### Results for crystals of three elements: mean nearest-neighbour distance, minimum direct gap and Young's modulus

The table lists the mean nearest-neighbour distance, minimum direct gap and Young's modulus of 14 crystals of three elements, which we calculate with optB88-vdW in SIESTA.

| crystal | mean nearest-neighbour distance (Å) | minimum direct gap (eV) | Young's modulus (GPa) |
|---|---|---|---|
| LaGaO3 (cubic perovskite) | 2.12 | 3.508 | 270 |
| Mg3ZnO4 (R-3m) | 2.13 | 3.338 | 252 |
| Si2CO6 (C2) | 1.51 | 6.301 | 145 |
| Al3BiSb2 (I-4m2) | 2.73 | 0.624 | 67 |
| BaLiAs (P-6m2) | 2.91 | 0.762 | 59 |
| BaSrF4 (R-3m) | 2.53 | 6.646 | 80 |
| AlIO (Pmmn) | 2.18 | 2.058 | 73 |
| Ge3SnS4 (Pm) | 2.53 | 1.286 | 43 |
| WMoO4 (P-6m2) | 2.05 | 1.236 | 164 |
| InCuBr4 (C2/m) | 2.71 | 0.363 | 25 |
| Mg4Se3S (Pm-3m) | 2.73 | 2.064 | 111 |
| Sr2NF (R-3m) | 2.62 | 1.599 | 100 |
| HfSO (P2_13) | 2.25 | 3.447 | 158 |
| WMoTe4 (P-6m2) | 2.77 | 0.816 | 78 |

LaGaO3 gives the highest Young's modulus, 270 GPa. At the other end, InCuBr4 gives 25 GPa. The table shows a tendency for the minimum direct gap to increase with the Young's modulus. WMoO4 departs from this tendency. Its Young's modulus is higher than that of BaSrF4 (164 GPa against 80 GPa), but its minimum direct gap is smaller (1.236 eV against 6.646 eV). Averaging over the 6 crystals that contain oxygen, we obtain a Young's modulus of 177 GPa. The remaining crystals average 70 GPa.